**Crystals that contain magnesium: Fermi velocities**

This table holds Fermi velocities for 13 crystals that contain magnesium. The calculations used WC as implemented in FLEUR MaX-R8.1. All crystal structures had been relaxed with PBEsol before these calculations. The mean atomic mass was not computed. It is taken from each formula.

\begin{tabular}{lrr}
\hline
crystal & mean atomic mass (u) & mean Fermi velocity (×10⁵ m/s) \\
\hline
MgInAg2 (Heusler) & 88.7 & 14.096 \\
MgAg3 (Cu3Au type) & 87.0 & 12.624 \\
MgAl (R-3m) & 25.6 & 11.990 \\
Mg2Ag (I4/mmm) & 52.2 & 11.739 \\
Li2MgIn (Heusler) & 38.3 & 9.986 \\
Mg3Sn (Cu3Au type) & 47.9 & 9.508 \\
Li2MgPb (Heusler) & 61.3 & 8.489 \\
MgB2 (P6/mmm) & 15.3 & 8.449 \\
LiMg2Pt (Heusler) & 62.7 & 8.123 \\
Mg2AgPt (P4/mmm) & 87.9 & 7.946 \\
MgNiSb (half-Heusler) & 68.3 & 6.826 \\
Mg3Sc (Cu3Au type) & 29.5 & 4.316 \\
MgSc (CsCl type) & 34.6 & 3.094 \\
\hline
\end{tabular}

- The highest Fermi velocity is found for MgInAg2 (14.096 ×10⁵ m/s), the lowest Fermi velocity for MgSc (3.094 ×10⁵ m/s).
- There is no clear trend between Fermi velocity and mean atomic mass among these crystals.
- The 4 crystals that contain silver have a mean Fermi velocity of 11.601 ×10⁵ m/s. For the others, the mean is 7.865 ×10⁵ m/s.
- Li2MgPb and MgB2 have nearly the same Fermi velocity (8.489 ×10⁵ m/s and 8.449 ×10⁵ m/s). Their mean atomic mass differs clearly: 61.3 u against 15.3 u.